### A table of elastic constant C13, elastic constant C44 and mean nearest-neighbour distance for crystals that contain gold

For 11 crystals that contain gold, we calculate the elastic constant C13, elastic constant C44 and mean nearest-neighbour distance with MACE-MPA-0, running the calculations in MACE, and collect the results in the table below. Whether every one of these crystals can be made is a question such calculations leave open. Some exist only on paper.

| crystal | structure | C13 (GPa) | C44 (GPa) | mean nearest-neighbour distance (Å) |
|---|---|---|---|---|
| InAuSb2 | P3m1 | 32 | 6 | 2.756 |
| AuSbTe2 | R-3m | 41 | 5 | 3.004 |
| SmYAu2Bi4 | P4mm | 49 | 17 | 3.163 |
| InAgAu3 | P3m1 | 60 | 9 | 2.789 |
| In2Cu2Ag2Au3 | P3m1 | 73 | 7 | 2.758 |
| InAuPd3Sn | P3m1 | 76 | 14 | 2.774 |
| Sc2AgAuO4 | P-6m2 | 80 | 14 | 2.100 |
| Mn2GaAu | P4/mmm | 84 | 57 | 2.690 |
| NdNiAuSi3 | P-6m2 | 86 | 19 | 2.579 |
| Mn4Zn3Au | P4/mmm | 100 | 90 | 2.653 |
| Ti4Au3Ir | P4/mmm | 120 | 54 | 2.755 |

Mn4Zn3Au has the highest elastic constant C44 in the table, 90 GPa, while AuSbTe2 has the lowest, 5 GPa. Where the elastic constant C13 is higher, the elastic constant C44 tends to be higher too. The trend does not hold for In2Cu2Ag2Au3 and SmYAu2Bi4. The elastic constant C13 of In2Cu2Ag2Au3 (73 GPa) exceeds that of SmYAu2Bi4 (49 GPa), while the elastic constant C44 of In2Cu2Ag2Au3 (7 GPa) is lower than the 17 GPa of SmYAu2Bi4. On average, the elastic constant C44 comes to 9 GPa for the 4 crystals that contain indium and to 37 GPa for the rest.